The following table gives calculated distance to the site's neighbours and change in volume per atom for 19 tantalum-doped crystals. The calculations used r2SCAN+rVV10 and were carried out in the unnamed code.

| crystal | crystal structure | defect | mean distance to neighbours (Å) | change in volume (%) |
|---|---|---|---|---|
| Cu2ZnSnS4 | I-42m | Ta-doped, cell of 32 atoms | 2.34 | -0.59 |
| ZnS | wurtzite | Ta-doped, cell of 36 atoms | 2.42 | 1.47 |
| Rb3Cr2Cl9 | P6_3/mmc | Ta-doped, cell of 28 atoms | 2.44 | 1.88 |
| FeNi3 | Cu3Au type | Ta-doped, cell of 32 atoms | 2.53 | 1.67 |
| NbWS4 | P-6m2 | Ta-doped, cell of 24 atoms | 2.44 | 0.15 |
| Bi2SeO2 | I4/mmm | Ta-doped, cell of 25 atoms | 1.94 | 3.87 |
| Nb2W | P-3m1 | Ta-doped, +1% biaxial strain in the (0001) plane, cell of 27 atoms | 2.85 | 0.31 |
| InSe | P-6m2 | Ta-doped, cell of 32 atoms | 2.62 | -2.49 |
| NbMoTe2Se2 | P-6m2 | Ta-doped, cell of 24 atoms | 2.60 | 0.18 |
| NbVO5 | Cm | Ta-doped, cell of 28 atoms | 1.99 | -0.32 |
| Sc4InN3 | P6_3/mmc | Ta-doped, cell of 48 atoms | 2.09 | -0.69 |
| YVO4 | I4_1/a | Ta-doped, cell of 24 atoms | 1.86 | 1.55 |
| Nb4WMo3 | P4/mmm | Ta-doped, cell of 32 atoms | 2.81 | 0.42 |
| NiSi2 | fluorite | Ta-doped, cell of 24 atoms | 2.51 | 4.66 |
| Sb2S3 | Pnma | Ta-doped, cell of 40 atoms | 2.44 | 0.74 |
| Rh3W | P6_3/mmc | Ta-doped, cell of 24 atoms | 2.72 | 0.42 |
| W3MoTe4Se4 | Pm | Ta-doped, cell of 24 atoms | 2.71 | -0.69 |
| NbWSe4 | P-6m2 | Ta-doped, cell of 24 atoms | 2.58 | 0.10 |
| Zr2TiWTe8 | P-1 | Ta-doped, cell of 36 atoms | 2.82 | -0.43 |

The largest change in volume per atom in the table belongs to Ta-doped NiSi2, and the smallest change in volume per atom belongs to Ta-doped InSe. Knowing the distance to the site's neighbours of a crystal in this set does not tell you much about its change in volume per atom. Although the distance to the site's neighbours of Ta-doped FeNi3 (2.53 Å) almost matches that of Ta-doped NiSi2 (2.51 Å), the change in volume per atom does not: 1.67 % against 4.66 %.